## Table of minimum direct gap, electron affinity and ionisation energy: films with (010) faces

The table lists the minimum direct gap, electron affinity and ionisation energy of 10 films with (010) faces, calculated with PBE in GPAW 26.7.0. Each structure was first relaxed with PBEsol.

```
crystal            crystal structure                     film  minimum direct gap (eV)  electron affinity (eV)  ionisation energy (eV)
Al2Ga4Sb3As3(010)                 Cm                   18.8 Å                    0.325                    4.17                   4.500
ZrTiS4(010)                   P2_1/m                    5.5 Å                    0.569                    5.60                   6.118
MgCdSnO4(010)                      –  10 Å, Mg at the surface                    1.374                    5.29                   6.663
Al5As4P(010)                      Cm                    8.0 Å                    1.396                    4.29                   5.440
Sc2GaN3(010)                    Immm                    4.5 Å                    1.461                    2.56                   3.919
ScGaN2(010)                   Pmc2_1                    5.9 Å                    1.672                    2.23                   3.764
HfO2(010)                          –   8 Å, Hf at the surface                    1.826                    1.84                   3.667
AlBN2(010)                    Pmc2_1                   15.0 Å                    2.183                    3.13                   5.230
TeO2(010)                 P2_12_12_1                    9.9 Å                    2.819                    2.21                   5.030
Y2HfSiO7(010)                     Cm                    4.6 Å                    3.403                    1.58                   4.739
```

The minimum direct gap ranges from 0.325 eV for Al2Ga4Sb3As3(010) to 3.403 eV for Y2HfSiO7(010). In most pairs of crystals, the one with the larger electron affinity has the smaller minimum direct gap. MgCdSnO4(010) goes against this: its electron affinity is larger than that of Al2Ga4Sb3As3(010) (5.29 eV against 4.17 eV), yet its minimum direct gap is larger (1.374 eV against 0.325 eV). AlBN2(010) and ScGaN2(010) form one more exception, as AlBN2(010) has the larger electron affinity of the two (3.13 eV and 2.23 eV) but a larger minimum direct gap (2.183 eV and 1.672 eV).